# Calculated mean nearest-neighbour distance and surface energy of films that contain tin

The table lists the mean nearest-neighbour distance and surface energy of 12 films that contain tin, calculated with SevenNet-l3i5 in SevenNet 0.13.0.

| crystal | crystal structure | film | mean nearest-neighbour distance (Å) | surface energy (J/m²) |
|---|---|---|---|---|
| SnTe(001) | rock salt | 12.8 Å | 3.0075 | 0.14 |
| MgSnO3(0001) | R-3 | 18.8 Å | 2.0404 | 0.84 |
| PbSnS2(110) | P4/mmm | 8.8 Å | 2.8733 | 0.21 |
| Ag3Sn(100) | Pmmn | 4.9 Å | 2.9625 | 0.52 |
| CoCu3Sn4(10-10) | P-3m1 | 10.4 Å | 2.5655 | 0.74 |
| SnS2(110) | Fd-3m | 10.5 Å | 2.5436 | 0.27 |
| Sr2TiSnO6(100) | I4/m | 8.5 Å | 2.0583 | 0.99 |
| Zn2SnO4(010) | Pbam | 9.7 Å | 1.9618 | 0.40 |
| SnPbSe2(11-20) | R-3m | 8.7 Å | 2.8188 | 0.19 |
| AuSn4(001) | Ccce | 6.5 Å | 2.7848 | 0.26 |
| Sr2HfSnO6(100) | I4/m | 5.7 Å | 2.1028 | 0.99 |
| TiSnPb2O6(100) | I4/m | 8.5 Å | 2.0553 | 0.76 |

SnTe(001) has the largest mean nearest-neighbour distance in the table (3.0075 Å), and Zn2SnO4(010) has the smallest mean nearest-neighbour distance (1.9618 Å). In most cases, the mean nearest-neighbour distance is smaller where the surface energy is higher. One case against the trend: for Sr2HfSnO6(100) the surface energy is 0.99 J/m² and the mean nearest-neighbour distance is 2.1028 Å, for Zn2SnO4(010) the surface energy is 0.40 J/m² and the mean nearest-neighbour distance is 1.9618 Å. The higher surface energy here comes with the larger mean nearest-neighbour distance. The same holds for Ag3Sn(100) against AuSn4(001): surface energy 0.52 J/m² against 0.26 J/m², hence higher for Ag3Sn(100), while the mean nearest-neighbour distance of Ag3Sn(100) (2.9625 Å) is larger than the 2.7848 Å of AuSn4(001).